We consider 7 crystals that contain aluminium. Their bulk modulus and effective electron mass were calculated with CP2K 2026.2 at the LDA level and are listed below.

| crystal | structure | bulk modulus (GPa) | electron mass (mₑ) |
|---|---|---|---|
| Al3GaSb2As2 | Pm | 64.1 | 0.1 |
| AlInAsP | P3m1 | 71.5 | 0.1 |
| Al2TlP3 | I-4m2 | 78.7 | 0.1 |
| Al2Ga2SbP3 | Pm | 79.0 | 0.3 |
| Al4AsP3 | P3m1 | 84.8 | 0.3 |
| Al3BiO6 | R3 | 190.6 | 0.6 |
| Sc2AlN3 | I-4m2 | 168.9 | 0.6 |

The bulk modulus ranges from 64.1 GPa for Al3GaSb2As2 to 190.6 GPa for Al3BiO6. As the bulk modulus increases, the effective electron mass mostly increases too. The 4 crystals that contain phosphorus have a mean bulk modulus of 78.5 GPa, while the others have one of 141.2 GPa.